### Calculated maximum atomic spin moment and change in volume per atom of manganese-doped crystals

For 16 manganese-doped crystals, the maximum atomic spin moment and change in volume per atom were calculated in the unnamed plane-wave code at the r2SCAN level and are listed below.

```
crystal     crystal structure                      defect  max. spin moment of an atom (μB)  change in volume (%)
YSc3AlN5                   Cm  Mn-doped, cell of 30 atoms                              3.38                  -0.8
TaNbC2                   R-3m  Mn-doped, cell of 28 atoms                              3.30                  -0.6
Fe2As                  P4/nmm  Mn-doped, cell of 24 atoms                              3.09                  -0.4
FeCo2Si               Heusler  Mn-doped, cell of 32 atoms                              3.08                  -0.4
HfTiSi2Ge2               F222  Mn-doped, cell of 36 atoms                              3.27                  -0.3
V2O3                     R-3c  Mn-doped, cell of 40 atoms                              4.04                   0.1
Ti4As3                  I-43d  Mn-doped, cell of 28 atoms                              3.79                   0.3
Al2Pt            antifluorite  Mn-doped, cell of 24 atoms                              3.07                   0.3
TiS                   WC type  Mn-doped, cell of 36 atoms                              3.83                   0.5
CrCuS2                    R3m  Mn-doped, cell of 28 atoms                              3.89                   0.6
Cu2ZnSnS4                 I-4  Mn-doped, cell of 32 atoms                              4.27                   0.6
AlNi                     R-3m  Mn-doped, cell of 32 atoms                              3.34                   1.1
NiO                      R-3m  Mn-doped, cell of 28 atoms                              4.23                   1.2
ZnSb2O4              P4_2/mbc  Mn-doped, cell of 28 atoms                              4.14                   1.2
Sr2TiNbO6              P4/mmm  Mn-doped, cell of 40 atoms                              4.01                   1.3
LaTiO3                   Pnma  Mn-doped, cell of 40 atoms                              4.22                   1.7
```

The largest change in volume per atom in the table belongs to Mn-doped LaTiO3 (1.7 %), the smallest to Mn-doped YSc3AlN5 (-0.8 %). By and large, maximum atomic spin moment increases along with change in volume per atom across these crystals. Compare Mn-doped Al2Pt with Mn-doped YSc3AlN5. The change in volume per atom of Mn-doped Al2Pt is larger (0.3 % against -0.8 %), yet its maximum atomic spin moment (3.07 μB) is smaller than that of Mn-doped YSc3AlN5 (3.38 μB). Comparing Mn-doped AlNi with Mn-doped V2O3 gives another exception. The change in volume per atom is larger for Mn-doped AlNi (1.1 %, compared with 0.1 % for Mn-doped V2O3), yet the maximum atomic spin moment of Mn-doped AlNi is smaller (3.34 μB, compared with 4.04 μB for Mn-doped V2O3).